**The band gap, electron affinity and ionisation energy of sheets that contain sulfur from calculation**

The following table reports calculated values of the band gap, electron affinity and ionisation energy for 11 sheets that contain sulfur, obtained at the LDA level in Quantum ESPRESSO. The crystal structures used here had previously been relaxed with PBE+D3(BJ).

```
crystal           form  band gap (eV)  electron affinity (eV)  ionisation energy (eV)
WS2           3 layers           1.07                    4.31                     5.4
MgAl2S4       2 layers           1.91                    3.62                     5.5
TiS3      single layer           0.19                    5.41                     5.6
Sb2S2IBr      2 layers           1.54                    4.33                     5.9
HfSeS     single layer           0.65                    5.30                     5.9
GaS           4 layers           1.60                    4.35                     6.0
MoS2      single layer           1.78                    4.38                     6.2
InS           2 layers           1.21                    5.08                     6.3
ZrS2          5 layers           0.71                    5.71                     6.4
ZrHf2S6   single layer           1.05                    5.49                     6.5
SnS2          4 layers           1.22                    5.57                     6.8
```

At one end of the range of ionisation energies stands SnS2 with 6.8 eV, at the other WS2 with 5.4 eV. The data suggest that the ionisation energy is generally higher in crystals whose electron affinity is larger. A counterexample is provided by TiS3, whose electron affinity is larger than that of GaS (5.41 eV against 4.35 eV) while its ionisation energy is lower (5.6 eV against 6.0 eV).